Values of transverse speed of sound and Poisson's ratio for crystals that contain arsenic

Calculations with PET-OMAD-S in UPET gave transverse speed of sound and Poisson's ratio for 12 crystals that contain arsenic. The table collects the results. The mean atomic mass is not a calculated result. It follows from the formula.

| crystal | structure | transverse speed of sound (km/s) | mean atomic mass (u) | Poisson's ratio |
|---|---|---|---|---|
| Sr2Hf2Pb2As | Cc | 1.60 | 145.9 | 0.293 |
| Cd2Sn2As3P | C2 | 2.16 | 89.7 | 0.299 |
| AlGaIn2SbAs3 | Cm | 2.30 | 84.1 | 0.284 |
| AlIn2BSb2As2 | Amm2 | 2.24 | 82.6 | 0.299 |
| Al2In3As5 | Imm2 | 2.38 | 77.3 | 0.292 |
| NaAsSe2 | R3m | 2.06 | 64.0 | 0.301 |
| Al3InAs3P | Pmm2 | 2.90 | 56.4 | 0.284 |
| Ga4AsP3 | P-43m | 3.06 | 55.8 | 0.261 |
| K2TaAsO6 | Fm-3m | 4.65 | 43.0 | 0.209 |
| Al2AsP | P4/mmm | 3.00 | 40.0 | 0.333 |
| MgSiAsP | I2_12_12_1 | 2.95 | 39.6 | 0.326 |
| LiAsF6 | R-3 | 2.18 | 24.5 | 0.136 |

Across this table, knowing the Poisson's ratio of a crystal says little about its transverse speed of sound. Of the crystals in the table, Al2AsP has the highest Poisson's ratio, at 0.333. The lowest Poisson's ratio belongs to LiAsF6, at 0.136.